## Crystals of two elements: densities of states near the Fermi level

The table gives calculated values of the densities of states near the Fermi level for 11 crystals of two elements. The calculations were done in FLEUR with LDA. A separate method, PBE, was used to relax the crystal structures before these calculations were made. The column with the mean atomic mass follows from the formula alone and is not a calculated result.

| crystal | structure | mean atomic mass (u) | DOS within 0.2 eV of the Fermi level (states/eV per atom) |
|---|---|---|---|
| LiAl | Fd-3m | 17 | 0.181 |
| MoN | NiAs type | 55 | 0.482 |
| SrMg | CsCl type | 56 | 0.891 |
| ScNi5 | P6/mmm | 56 | 1.308 |
| Fe2Ni | antifluorite | 57 | 1.250 |
| Cr2Mo | cubic Laves | 67 | 1.615 |
| ZrNi | Cmcm | 75 | 0.712 |
| Nb3Au | Pm-3n | 119 | 1.488 |
| TaRu3 | Cu3Au type | 121 | 1.154 |
| MnPt | P4/mmm | 125 | 0.635 |
| Pt2Si | I4/mmm | 139 | 0.253 |

Comparing the density of states near the Fermi level with the mean atomic mass does not show a clear pattern in this table. The highest density of states near the Fermi level is found for Cr2Mo and the lowest for LiAl, with values of 1.615 states/eV per atom and 0.181 states/eV per atom.